Values of minimum direct gap and effective electron mass across sheets that contain sulfur

We ran optB86b-vdW calculations in VASP on 6 sheets that contain sulfur and collected their minimum direct gap and effective electron mass in the table below. The atomic positions and cell shapes used here were obtained earlier with PBE+D3(BJ).

| crystal | form | minimum direct gap (eV) | electron mass (mₑ) |
|---|---|---|---|
| MoS2 | 4 layers | 1.541 | 0.728 |
| Mo2Se3S | single layer | 1.576 | 0.638 |
| ZrS2 | single layer | 1.659 | 0.475 |
| SnS2 | 2 layers | 1.675 | 0.394 |
| MoSeS | single layer | 1.680 | 0.523 |
| HfS2 | 3 layers | 1.897 | 0.440 |

The effective electron mass ranges from 0.394 mₑ for SnS2 up to 0.728 mₑ for MoS2. On the whole, the minimum direct gap goes down as the effective electron mass goes up. Expect some exceptions. Take MoSeS (effective electron mass 0.523 mₑ, minimum direct gap 1.680 eV) and ZrS2 (effective electron mass 0.475 mₑ, minimum direct gap 1.659 eV). The first has the larger effective electron mass, but its minimum direct gap is larger, which goes against the trend. The 3 crystals that contain molybdenum have a mean effective electron mass of 0.630 mₑ. The others average 0.436 mₑ.